Computed work function, density of states near the Fermi level and surface energy for films with (010) faces

Using Quantum ESPRESSO 7.5 at the PBE level, we calculated the work function, density of states near the Fermi level and surface energy of 7 films with (010) faces. The table summarizes the results.

| crystal | crystal structure | film | work function (eV) | DOS within 0.2 eV of the Fermi level (states/eV per atom) | surface energy (J/m²) |
|---|---|---|---|---|---|
| TiMo4(010) | Fmmm | 4.5 Å | 4.51 | 1.336 | 2.58 |
| CuAuSn2(010) | Imm2 | 10.7 Å | 4.43 | 0.476 | 0.90 |
| TiAl2(010) | Cmmm | 12.2 Å | 4.25 | 0.482 | 1.56 |
| Al3Ag(010) | P2/c | 11.5 Å | 4.20 | 0.378 | 0.79 |
| ZrNi(010) | Cmcm | 10.0 Å | 3.61 | 0.923 | 1.57 |
| Hf2Ti2CN(010) | Cmmm | 11.4 Å | 3.49 | 0.817 | 2.40 |
| BaScSiGe(010) | Amm2 | 4.3 Å | 3.14 | 1.276 | 1.02 |

TiMo4(010) has the highest density of states near the Fermi level in the table at 1.336 states/eV per atom, while Al3Ag(010) has the lowest at 0.378 states/eV per atom. Crystals with a higher surface energy tend to have a higher density of states near the Fermi level as well. The trend does not hold for Hf2Ti2CN(010) and BaScSiGe(010). Although the surface energy of Hf2Ti2CN(010) is higher (2.40 J/m² versus 1.02 J/m²), its density of states near the Fermi level, 0.817 states/eV per atom, is lower than that of BaScSiGe(010), 1.276 states/eV per atom. With similar surface energies of 1.56 J/m² and 1.57 J/m², TiAl2(010) and ZrNi(010) still differ markedly in density of states near the Fermi level: 0.482 states/eV per atom against 0.923 states/eV per atom.